## Iron-doped crystals: density of states near the Fermi level, distance to the site's neighbours and maximum atomic spin moment

Below you find the density of states near the Fermi level, distance to the site's neighbours and maximum atomic spin moment of 6 iron-doped crystals. None of these values were measured. They were calculated with LDA in the unnamed code.

```
crystal	crystal structure	defect	DOS within 0.4 eV of the Fermi level (states/eV per atom)	mean distance to neighbours (Å)	max. spin moment of an atom (μB)
CuC2S2N2	–	Fe-doped, sheet, cell of 35 atoms	0.33	1.81	0.73
CoO	R-3m	Fe-doped, cell of 28 atoms	0.73	2.08	3.06
MnZnS2	P4/mmm	Fe-doped, cell of 32 atoms	0.47	2.40	3.62
Cr5Te8	C2/m	Fe-doped, cell of 26 atoms	0.57	2.59	2.56
Rh	fcc	Fe-doped, cell of 27 atoms	1.29	2.62	2.30
CdPbTe2	R-3m	Fe-doped, cell of 28 atoms	0.32	2.79	3.05
```

The distance to the site's neighbours and the density of states near the Fermi level do not follow each other in any clear way. Knowing one does not tell you the other in this table. The density of states near the Fermi level is highest for Fe-doped Rh. Its value is 1.29 states/eV per atom. The density of states near the Fermi level is lowest for Fe-doped CdPbTe2. Its value is 0.32 states/eV per atom.